# Table of net spin moment per atom and degree of spin polarisation near the Fermi level for crystals of space group Cmmm that contain oxygen

Calculated values of net spin moment per atom and degree of spin polarisation near the Fermi level for 7 crystals of space group Cmmm that contain oxygen follow. Method: PBEsol. Program: GPAW 26.7.0. The formula, not the calculation, gives the mean atomic mass.

```
crystal   net moment per atom (μB)  degree of spin polarisation (%)  mean atomic mass (u)
TaVO4                         0.32                               89                    49
VPbO4                         0.13                               38                    54
VSeO                          0.33                               68                    49
TiRuO4                        0.17                               36                    35
RhMoS2O2                      0.14                               21                    49
CrPbO4                        0.33                               98                    54
VCrO4                         0.50                               93                    28
```

Crystals with a higher degree of spin polarisation near the Fermi level mostly have a larger net spin moment per atom. TaVO4 is an exception: its degree of spin polarisation near the Fermi level is higher than that of VSeO (89 % against 68 %), yet its net spin moment per atom is smaller (0.32 μB against 0.33 μB). The degree of spin polarisation near the Fermi level ranges from 21 % for RhMoS2O2 to 98 % for CrPbO4.